In the table that follows, 15 crystals that contain potassium are listed together with their formation energy and minimum optical phonon frequency, as calculated with PBEsol in the unnamed code.

```
crystal,structure,formation energy (eV/atom),min. optical phonon at Γ (cm⁻¹)
K4PCl,R-3m,-0.7564,58
KScHf2O6,I-42m,-3.1490,-229
K2S3,Cmc2_1,-0.8394,62
K2ZnCdSb2,P-6m2,-0.3436,21
KTi2PC,P4mm,-0.4376,85
K2NbBiO6,Pmm2,-1.8561,-171
KLiTa2O6,R3,-2.6969,27
KSrNb2O6,P4/mmm,-2.8142,92
ThKCuS3,Cmcm,-1.5005,45
K3NbO8,I-42m,-1.4634,27
K2ZnCdBi2,P-6m2,-0.2460,-29
K2SiF6,Fm-3m,-3.1933,44
KSbO2,R-3m,-1.2308,-164
RbKCuBr4,I-4m2,-1.1223,-39
KLaTiO4,P4/nmm,-3.0698,61
```

The formation energy ranges from -3.1933 eV/atom for K2SiF6 to -0.2460 eV/atom for K2ZnCdBi2. The minimum optical phonon frequency and the formation energy do not appear to be related in any clear way for the crystals listed here. By the convention adopted for the table, imaginary phonon frequencies are reported as negative numbers. A structure for which such a frequency is found is not stable in the form in which it was computed.